# Young's modulus, Poisson's ratio and formation energy of crystals of space group R-3m that contain germanium

The table below lists the Young's modulus, Poisson's ratio and formation energy of 8 crystals of space group R-3m that contain germanium, all calculated with r2SCAN in the unnamed code.

| crystal | Young's modulus (GPa) | Poisson's ratio | formation energy (eV/atom) |
|---|---|---|---|
| GeSn4Te5 | 79.3 | 0.2087 | −0.204 |
| GePb4Te5 | 70.8 | 0.2299 | −0.392 |
| Mn4GeTe5 | 80.7 | 0.2576 | −0.397 |
| ZrTaGe2 | 172.9 | 0.2905 | −0.416 |
| TiTaGe2 | 157.3 | 0.3090 | −0.265 |
| Cu4GeTe5 | 82.2 | 0.3114 | 0.032 |
| Pt4GeTe5 | 114.9 | 0.3183 | −0.162 |
| FeCoRuGe | 240.1 | 0.3214 | −0.202 |

On the whole, crystals with a higher Poisson's ratio also have a higher Young's modulus, though the pattern is not without exceptions. One exception is Cu4GeTe5 compared with ZrTaGe2. Although the Poisson's ratio of Cu4GeTe5 is higher, at 0.3114 against 0.2905, its Young's modulus of 82.2 GPa is lower than the 172.9 GPa of ZrTaGe2. Grouping by whether they contain tellurium, we find a mean Poisson's ratio of 0.2652 for the 5 that do and 0.3070 for those that do not.